For 10 crystals that contain manganese I calculated the band gap on the k-point mesh and net spin moment per atom with r2SCAN, using VASP, and the following table sets out the results. I should add that the structures themselves were relaxed earlier with PBE+U, not with the method used for these values. Gaps under 0.1 eV are given as zero.

```
crystal      structure  gap on the k-point mesh (eV)  net moment per atom (μB)
Ca3TiMn2O9       P-3m1                          1.76                       0.0
Sr2CaMn3O6        Fmmm                          0.13                       0.0
MnNiHg2F10      P2_1/c                          0.82                       0.4
Mn2CrGaO5     P6_3/mmc                          0.00                       1.4
Cs2Mn3O4          C2/c                          1.54                       0.0
NaMn2SbO6         P4mm                          0.00                       0.6
Mn4Bi2O9          Pbam                          0.00                       1.1
Mn2AlO3F          Pnma                          0.12                       0.0
Mn6Cu2AgO12        P-3                          0.00                       1.0
VMn3Sn2O8         C2/m                          0.00                       0.2
```

Where the net spin moment per atom is larger, the band gap on the k-point mesh is mostly smaller. Compare MnNiHg2F10 and Mn2AlO3F. The net spin moment per atom is 0.4 μB for MnNiHg2F10 and 0.0 μB for Mn2AlO3F, the band gap on the k-point mesh 0.82 eV and 0.12 eV. Here the crystal with the larger net spin moment per atom has the larger band gap on the k-point mesh, contrary to the trend.

These calculations do not tell me whether all of these crystals can be made, and some of them exist only on paper.